# Films that contain sulfur: ionisation energy, minimum direct gap and electron affinity

Here the ionisation energy, minimum direct gap and electron affinity of 6 films that contain sulfur are shown. Each value was calculated in VASP 6.6.1, with rVV10 as the method. For the relaxation of the crystal structures, which was done before these calculations, PBEsol had been used.

```json
[
  {"crystal": "CoSbS(100)", "crystal structure": "Pmn2_1", "film": "3.6 Å", "ionisation energy (eV)": 4.869, "minimum direct gap (eV)": 0.308, "electron affinity (eV)": 4.62},
  {"crystal": "In2CS(11-20)", "crystal structure": "P3m1", "film": "7.6 Å", "ionisation energy (eV)": 5.100, "minimum direct gap (eV)": 0.509, "electron affinity (eV)": 4.66},
  {"crystal": "MgS2(11-20)", "crystal structure": "R-3m", "film": "5.9 Å", "ionisation energy (eV)": 4.938, "minimum direct gap (eV)": 1.385, "electron affinity (eV)": 3.85},
  {"crystal": "Zn3Hg2S5(11-20)", "crystal structure": "R3m", "film": "7.8 Å", "ionisation energy (eV)": 5.951, "minimum direct gap (eV)": 1.436, "electron affinity (eV)": 4.51},
  {"crystal": "BaPbS2(11-20)", "crystal structure": "R-3m", "film": "8.7 Å", "ionisation energy (eV)": 4.094, "minimum direct gap (eV)": 2.048, "electron affinity (eV)": 2.22},
  {"crystal": "RbLaS2(11-20)", "crystal structure": "R-3m", "film": "8.5 Å", "ionisation energy (eV)": 4.459, "minimum direct gap (eV)": 2.472, "electron affinity (eV)": 1.99}
]
```

As a rule, crystals with a larger electron affinity are seen to have a higher ionisation energy as well, although there are exceptions. An exception to this tendency is formed by CoSbS(100) and MgS2(11-20). The electron affinity of CoSbS(100) is larger (4.62 eV against 3.85 eV), yet its ionisation energy (4.869 eV) is lower than that of MgS2(11-20) (4.938 eV). The lowest ionisation energy in this set, 4.094 eV, belongs to BaPbS2(11-20), and the highest ionisation energy, 5.951 eV, belongs to Zn3Hg2S5(11-20).